For 11 crystals that contain magnesium, the table gives the effective hole mass and mean nearest-neighbour distance calculated with LDA in GPAW.

```
crystal      structure  hole mass (mₑ)  mean nearest-neighbour distance (Å)
Mg3TeS2           P3m1             0.4                                2.471
MgS           wurtzite             0.7                                2.419
MgZnCdTe3         P3m1             0.2                                2.670
Mg6Te2SeS3        P3m1             0.5                                2.493
Ca2MgCd3Sb4         Cm             0.2                                2.878
MgGeN2          Pna2_1             0.6                                1.904
MgZnTe2           P3m1             0.3                                2.634
Mg2GeSnO6           R3             1.9                                1.940
MgZnO2          P4/mmm             0.7                                2.090
MgZn2S3           Imm2             0.4                                2.310
CaMg2Sb2         P-3m1             0.2                                2.879
```

The table shows a tendency for a larger effective hole mass to go along with a smaller mean nearest-neighbour distance. Compared with MgGeN2, MgS has the larger effective hole mass (0.7 mₑ against 0.6 mₑ), yet its mean nearest-neighbour distance, at 2.419 Å against 1.904 Å, is larger.